This table gives the formation energy and density of states at the Fermi level of 10 crystals that contain iron. Every value was computed with PBEsol using VASP.

```
crystal,structure,formation energy (eV/atom),DOS at the Fermi level (states/eV per atom)
Ba2FeHgS4,P4/mmm,-1.114,0.315
FeMoAsP,P3m1,-0.432,0.654
FePd3B4,Pm,-0.144,0.402
Y2MnFePb2,P-4m2,-0.124,0.962
FeNi4Pt3,I4/mmm,-0.111,1.210
Fe4TeSe3,Pmm2,-0.083,0.999
FeCo4Pt3,I4/mmm,-0.066,1.150
FeIr3Sn4,R3,-0.034,0.620
Fe4Co4CN,P4/mmm,0.027,1.123
MnFeCo6,P4/mmm,0.053,1.703
```

At 1.703 states/eV per atom, the density of states at the Fermi level of MnFeCo6 is the highest listed. Ba2FeHgS4 sits at the other end with 0.315 states/eV per atom. As a rule, though not always, the entries with a higher formation energy also show a higher density of states at the Fermi level. For FeIr3Sn4 (formation energy −0.034 eV/atom, density of states at the Fermi level 0.620 states/eV per atom) and FeNi4Pt3 (formation energy −0.111 eV/atom, density of states at the Fermi level 1.210 states/eV per atom), the tendency fails: the higher formation energy belongs to FeIr3Sn4, yet its density of states at the Fermi level is lower. Some of these crystals exist only on paper. Calculations of this kind cannot show whether all of them can be made.